## Calculated maximum gap near the Fermi level and maximum atomic spin moment of point defects in crystals that contain oxygen

Using BLYP in SIESTA, we obtained the maximum gap near the Fermi level and maximum atomic spin moment of 8 point defects in crystals that contain oxygen. The table shows them. We used structures relaxed with r2SCAN.

```
crystal    crystal structure                            defect  max. gap near the Fermi level (eV)  max. spin moment of an atom (μB)
LaAsO4                I4_1/a        Ge-doped, cell of 24 atoms                                4.10                              0.17
AgReO4                I4_1/a      Ag vacancy, cell of 47 atoms                                2.28                              0.11
CaO2                    C2/c                           12.5% Y                                1.48                              0.23
La2O3                  P-3m1        Ge-doped, cell of 30 atoms                                1.24                              0.93
Li2TaNbO6                 R3        Ni-doped, cell of 40 atoms                                1.23                              1.17
CdSnO3                   R-3         N-doped, cell of 40 atoms                                0.68                              0.70
Na2NiO2                 Immm        Ga-doped, cell of 35 atoms                                0.38                              0.38
Fe2Se3O9              P6_3/m  O interstitial, cell of 29 atoms                                0.23                              3.92
```

The maximum atomic spin moment is largest for the O interstitial in Fe2Se3O9, at 3.92 μB, and smallest for the Ag vacancy in AgReO4, at 0.11 μB. In most cases, a larger maximum atomic spin moment goes with a smaller maximum gap near the Fermi level. Compare Ge-doped La2O3 with Ga-doped Na2NiO2. The maximum atomic spin moment of Ge-doped La2O3 is larger, at 0.93 μB against 0.38 μB. But its maximum gap near the Fermi level is larger, at 1.24 eV against 0.38 eV.